For 9 crystals that contain cadmium we calculated the elastic constants C12 with PBEsol in Quantum ESPRESSO, and the table collects the results. The mean atomic mass is just the formula's atomic masses averaged, so it is not an output of the calculations.

| crystal | mean atomic mass (u) | C12 (GPa) |
|---|---|---|
| ZnCdHgTe3 (P3m1) | 127 | 33 |
| CdTe2 (Pa-3) | 123 | 39 |
| Na2Cd3Te4 (P-43m) | 99 | 24 |
| CdSe (rock salt) | 96 | 45 |
| CdSe2 (Pa-3) | 90 | 47 |
| Zn2Cd (P6/mmm) | 81 | 68 |
| ZnCd2HgS4 (P-4m2) | 77 | 39 |
| CdS (rock salt) | 72 | 54 |
| Zn2Cd2SeS3 (P3m1) | 66 | 51 |

- In general, a higher elastic constant C12 comes with a lower mean atomic mass in this table, with some exceptions.
- One pair that breaks the pattern is CdSe2 and ZnCd2HgS4. The elastic constant C12 of CdSe2 is 47 GPa and that of ZnCd2HgS4 is 39 GPa, yet the mean atomic mass of CdSe2, 90 u, is higher than the 77 u of ZnCd2HgS4.
- The elastic constant C12 spans from 24 GPa for Na2Cd3Te4 up to 68 GPa for Zn2Cd.
- Group the crystals into those that contain tellurium, 3 of them, and the others. The mean elastic constant C12 is 32 GPa for the first group and 51 GPa for the second.